Below are the change in volume per atom, distance to the site's neighbours and density of states near the Fermi level for 10 point defects in crystals that contain phosphorus, calculated with PBEsol as implemented in VASP.

| crystal | crystal structure | defect | change in volume (%) | mean distance to neighbours (Å) | DOS within 0.4 eV of the Fermi level (states/eV per atom) |
|---|---|---|---|---|---|
| LaCo2P2 | I4/mmm | 10% Ni | 0.2 | 2.228 | 0.774 |
| Ca2Ni6P5 | I4/mmm | 20% As | 3.0 | 2.364 | 0.569 |
| KNi2Sb2P2 | Immm | 12.5% Al | 2.1 | 2.379 | 0.377 |
| Nb3AsP2 | Imm2 | 25% Pb | 2.3 | 2.732 | 0.338 |
| SrCuP | P6_3/mmc | 25% Ni | -1.0 | 2.317 | 0.285 |
| Ba2Cu2SbP | P-6m2 | Ge-doped, cell of 24 atoms | -1.4 | 2.369 | 0.269 |
| TaNbP2 | Pmm2 | W-doped, cell of 32 atoms | -0.6 | 2.491 | 0.207 |
| Ga3AsPN | Cm | 25% S | -0.3 | 2.434 | 0.102 |
| Ga3SbP2 | P3m1 | 8.33% Zn | -1.0 | 2.371 | 0.087 |
| AlGa2PN2 | P3m1 | Cd-doped, cell of 36 atoms | 1.4 | 2.298 | 0.063 |

Nb3AsP2 with 25% Pb has the largest distance to the site's neighbours in the table at 2.732 Å, while LaCo2P2 with 10% Ni has the smallest at 2.228 Å. Sorting by distance to the site's neighbours tells little about the density of states near the Fermi level here, as the two do not appear to be related. For Ca2Ni6P5 with 20% As and Ga3SbP2 with 8.33% Zn the distance to the site's neighbours is practically the same (2.364 Å and 2.371 Å), whereas the density of states near the Fermi level comes out at 0.569 states/eV per atom and 0.087 states/eV per atom respectively.